**Calculated longitudinal speed of sound, elastic constant C12 and formation energy of crystals that contain silicon**

We calculated the longitudinal speed of sound, elastic constant C12 and formation energy of 12 crystals that contain silicon with PET-OMat-S+D3(BJ), using UPET, and the results are given below.

```json
[
  {"crystal": "SiGeSn2", "structure": "R3m", "longitudinal speed of sound (km/s)": 4.33, "C12 (GPa)": 30.56, "formation energy (eV/atom)": 0.0949},
  {"crystal": "Ga2CdSiAs4", "structure": "I-42m", "longitudinal speed of sound (km/s)": 4.63, "C12 (GPa)": 50.03, "formation energy (eV/atom)": -0.1657},
  {"crystal": "HfPtSi", "structure": "half-Heusler", "longitudinal speed of sound (km/s)": 4.66, "C12 (GPa)": 125.93, "formation energy (eV/atom)": -0.9996},
  {"crystal": "Y2Ni2SiTe", "structure": "R3m", "longitudinal speed of sound (km/s)": 5.18, "C12 (GPa)": 60.70, "formation energy (eV/atom)": -0.8319},
  {"crystal": "TiPtSi", "structure": "half-Heusler", "longitudinal speed of sound (km/s)": 5.45, "C12 (GPa)": 135.75, "formation energy (eV/atom)": -0.9401},
  {"crystal": "HfNiSi", "structure": "half-Heusler", "longitudinal speed of sound (km/s)": 5.60, "C12 (GPa)": 94.85, "formation energy (eV/atom)": -0.8377},
  {"crystal": "Zr3Si3N8", "structure": "P-6", "longitudinal speed of sound (km/s)": 5.66, "C12 (GPa)": 114.98, "formation energy (eV/atom)": -1.2089},
  {"crystal": "MgSiP2", "structure": "I-42d", "longitudinal speed of sound (km/s)": 7.18, "C12 (GPa)": 57.95, "formation energy (eV/atom)": -0.4177},
  {"crystal": "Zr3Si3N8", "structure": "R-3m", "longitudinal speed of sound (km/s)": 7.70, "C12 (GPa)": 181.64, "formation energy (eV/atom)": -1.1345},
  {"crystal": "Ti3Si3N8", "structure": "P-6", "longitudinal speed of sound (km/s)": 8.63, "C12 (GPa)": 158.13, "formation energy (eV/atom)": -1.2289},
  {"crystal": "SiGe5N8", "structure": "R-3m", "longitudinal speed of sound (km/s)": 8.78, "C12 (GPa)": 114.72, "formation energy (eV/atom)": -0.3206},
  {"crystal": "Si3Ge3N8", "structure": "R-3m", "longitudinal speed of sound (km/s)": 10.02, "C12 (GPa)": 131.20, "formation energy (eV/atom)": -0.6961}
]
```

As a tendency, crystals with a higher elastic constant C12 showed a lower formation energy. This did not hold for TiPtSi and Zr3Si3N8 (P-6). TiPtSi had a higher elastic constant C12 (135.75 GPa, against 114.98 GPa for Zr3Si3N8 (P-6)), and yet its formation energy was higher: -0.9401 eV/atom against -1.2089 eV/atom. The formation energy ranged from -1.2289 eV/atom for Ti3Si3N8 to 0.0949 eV/atom for SiGeSn2. For the crystals that contain germanium, 3 in all, the mean formation energy came to -0.3073 eV/atom. The others averaged -0.8628 eV/atom. Zr3Si3N8 (P-6) (114.98 GPa) and SiGe5N8 (114.72 GPa) were close in elastic constant C12 but far apart in formation energy, at -1.2089 eV/atom and -0.3206 eV/atom.